## Calculated substitution energy and maximum gap near the Fermi level of point defects in crystals that contain aluminium

For each of 9 point defects in crystals that contain aluminium the table gives substitution energy and maximum gap near the Fermi level from PBE calculations run in CP2K.

| crystal | crystal structure | defect | substitution energy (eV) | max. gap near the Fermi level (eV) |
|---|---|---|---|---|
| Al3GaSbAs2P | Pm | Cd-doped, cell of 32 atoms | 0.9 | 0.206 |
| Al2SbP | R3m | Si-doped, cell of 28 atoms | 0.7 | 0.373 |
| Al2SbAs | P-4m2 | Te-doped, cell of 32 atoms | 1.0 | 0.811 |
| ScAlN2 | C2/m | Ge-doped, cell of 24 atoms | 4.0 | 0.897 |
| Al5GaAs6 | Cm | Si-doped, cell of 36 atoms | 1.9 | 0.980 |
| Al3Ga3AsP5 | Cm | Zn-doped, cell of 24 atoms | 1.3 | 1.203 |
| Al4C3 | R-3m | Sn-doped, cell of 28 atoms | 4.3 | 1.207 |
| Al5As3P2 | R3m | Te-doped, cell of 30 atoms | 1.4 | 1.406 |
| ScAlIn2O6 | R3 | Cd-doped, cell of 40 atoms | 7.0 | 1.997 |

The substitution energy is highest for Cd-doped ScAlIn2O6 (7.0 eV) and lowest for Si-doped Al2SbP (0.7 eV). Crystals with a higher substitution energy tend to have a larger maximum gap near the Fermi level. An exception: Ge-doped ScAlN2 has a higher substitution energy than Zn-doped Al3Ga3AsP5 (4.0 eV against 1.3 eV), yet its maximum gap near the Fermi level is smaller (0.897 eV against 1.203 eV). Reference for defect energies: neutral defects, atoms exchanged with the pure elements.